## Computed effective electron mass and density of crystals of space group R-3m

The table lists 13 crystals of space group R-3m together with their effective electron mass and density, calculated with r2SCAN in GPAW 26.7.0.

| crystal | electron mass (mₑ) | density (g/cm³) |
|---|---|---|
| K4CdAs2 | 0.3 | 2.598 |
| Cs2BrCl | 0.4 | 3.461 |
| NaScO2 | 1.2 | 3.551 |
| Cs2ClF | 0.4 | 3.900 |
| Li3AgSe2 | 0.5 | 4.465 |
| NaGaSe2 | 0.3 | 4.824 |
| AlCuO2 | 0.7 | 5.093 |
| ScAgO2 | 0.6 | 5.560 |
| LaAgO2 | 0.8 | 5.942 |
| CsBiSe2 | 0.2 | 6.043 |
| LiBiSe2 | 0.2 | 6.370 |
| Ge5SnN8 | 0.2 | 6.737 |
| LuAgO2 | 0.5 | 8.350 |

Of all crystals listed, LuAgO2 has the highest density (8.350 g/cm³) and K4CdAs2 the lowest (2.598 g/cm³). The density gives no reliable indication of the effective electron mass in this set.